This entry records calculated density and isotopically pure lattice thermal conductivity at 300 K for 8 crystals that contain cadmium. All values were obtained with PET-OMat-S+D3(BJ) as implemented in UPET.

```json
[
  {"crystal": "LiCdP", "structure": "half-Heusler", "density (g/cm³)": 4.56, "lattice thermal conductivity at 300 K, single isotopes (W/(m K))": 7},
  {"crystal": "CdS", "structure": "R3m", "density (g/cm³)": 4.76, "lattice thermal conductivity at 300 K, single isotopes (W/(m K))": 11},
  {"crystal": "CdS", "structure": "P6_3mc", "density (g/cm³)": 4.76, "lattice thermal conductivity at 300 K, single isotopes (W/(m K))": 10},
  {"crystal": "Cd3TeS2", "structure": "P3m1", "density (g/cm³)": 5.20, "lattice thermal conductivity at 300 K, single isotopes (W/(m K))": 2},
  {"crystal": "Zn3CdSe4", "structure": "Pmm2", "density (g/cm³)": 5.39, "lattice thermal conductivity at 300 K, single isotopes (W/(m K))": 7},
  {"crystal": "Zn2CdTe3", "structure": "P3m1", "density (g/cm³)": 5.72, "lattice thermal conductivity at 300 K, single isotopes (W/(m K))": 3},
  {"crystal": "ZnCd3Te4", "structure": "P-43m", "density (g/cm³)": 5.75, "lattice thermal conductivity at 300 K, single isotopes (W/(m K))": 4},
  {"crystal": "Zn2CdO3", "structure": "P3m1", "density (g/cm³)": 5.97, "lattice thermal conductivity at 300 K, single isotopes (W/(m K))": 10}
]
```

CdS (R3m) shows the highest isotopically pure lattice thermal conductivity at 300 K, 11 W/(m K), whereas Cd3TeS2 shows the lowest, 2 W/(m K). The isotopically pure lattice thermal conductivity at 300 K and the density do not appear to be related in any clear way here. The 3 crystals that contain tellurium have a mean isotopically pure lattice thermal conductivity at 300 K of 3 W/(m K), the remaining ones a mean of 9 W/(m K).